**Computed mean nearest-neighbour distance, density and net spin moment per atom of crystals that contain phosphorus**

The table below lists 9 crystals that contain phosphorus together with their mean nearest-neighbour distance, density and net spin moment per atom, all of which were calculated with PBE in Quantum ESPRESSO 7.5. These calculations cannot tell us whether each of the crystals can be made, and some of them have so far existed only on paper.

| crystal | structure | mean nearest-neighbour distance (Å) | density (g/cm³) | net moment per atom (μB) |
|---|---|---|---|---|
| V2ZnP4O14 | P-1 | 1.60 | 3.387 | 0.2 |
| CrFeNi2P2 | P-62m | 2.26 | 7.041 | 0.6 |
| MnCoP | P-62m | 2.27 | 7.103 | 1.0 |
| FeCuP | P-62m | 2.30 | 6.933 | 0.6 |
| CrFePt2P2 | P-62m | 2.33 | 11.042 | 0.8 |
| MnPBr | Pca2_1 | 2.35 | 5.382 | 0.3 |
| CrFePd2P2 | P-62m | 2.39 | 7.674 | 0.9 |
| Li2VCoP2 | P-4m2 | 2.42 | 3.647 | 0.2 |
| Na2Mn2AsP | P4mm | 2.65 | 3.783 | 0.0 |

On the whole, the net spin moment per atom and the density rise together: where the net spin moment per atom is larger, the density is mostly higher too, with some exceptions. A counterexample is provided by MnCoP, whose net spin moment per atom of 1.0 μB is larger than the 0.8 μB of CrFePt2P2, while its density (7.103 g/cm³) is nevertheless lower than the 11.042 g/cm³ of CrFePt2P2. The two ends of the table in net spin moment per atom are MnCoP, with 1.0 μB, and Na2Mn2AsP, with 0.0 μB, the former having the largest net spin moment per atom and the latter the smallest net spin moment per atom.